The following density, effective electron mass and minimum direct gap of 12 crystals of space group C2/m were calculated with SIESTA 5.4.2 at the PBE+D3(BJ) level.

| crystal | density (g/cm³) | electron mass (mₑ) | minimum direct gap (eV) |
|---|---|---|---|
| MgCdS10 | 2.9 | 0.7 | 0.73 |
| RbK5Br6 | 2.9 | 0.4 | 4.51 |
| MgCdCl4 | 3.3 | 0.4 | 4.07 |
| RbK5I6 | 3.3 | 0.3 | 4.05 |
| HgH4C4N2Cl2 | 3.4 | 2.2 | 2.52 |
| GaCuCl4 | 3.6 | 0.6 | 0.80 |
| GaAgCl4 | 3.8 | 0.5 | 2.03 |
| In2Si2O7 | 4.9 | 0.3 | 2.58 |
| InAuCl4 | 5.2 | 0.5 | 1.07 |
| LuAl2GaO6 | 5.6 | 0.4 | 3.27 |
| MgZn2SnO4 | 5.9 | 0.7 | 1.62 |
| Ba2LaSbO6 | 6.4 | 0.5 | 3.34 |

The 4 crystals that contain oxygen have a mean density of 5.7 g/cm³, the others one of 3.5 g/cm³. Knowing the minimum direct gap of a crystal here says little about its density.